## Electron affinity and minimum direct gap across films with (110) faces

The values in this table are electron affinity and minimum direct gap for 6 films with (110) faces, calculated in Quantum ESPRESSO 7.5 at the PBEsol level.

\begin{tabular}{lrrrr}
\hline
crystal & crystal structure & film & electron affinity (eV) & minimum direct gap (eV) \\
\hline
BP(110) & zinc blende & 19.2 Å & 5.2 & 1.4 \\
GaAgO2(110) & I-42d & 5.4 Å & 5.1 & 1.1 \\
GaP(110) & zinc blende & 21.1 Å & 4.3 & 1.6 \\
LiInO2(110) & I4\_1/amd & 7.7 Å & 3.8 & 1.6 \\
LiAlF4(110) & – & 9 Å, F at the surface & 3.0 & 6.7 \\
Ba2YTaO6(110) & Fm-3m & 8.9 Å & 3.0 & 2.3 \\
\hline
\end{tabular}

On the whole, the electron affinity goes down as the minimum direct gap goes up: where the minimum direct gap is larger, the electron affinity is usually smaller. BP(110) goes against this. Its minimum direct gap is larger than that of GaAgO2(110) (1.4 eV against 1.1 eV), yet its electron affinity is larger (5.2 eV against 5.1 eV).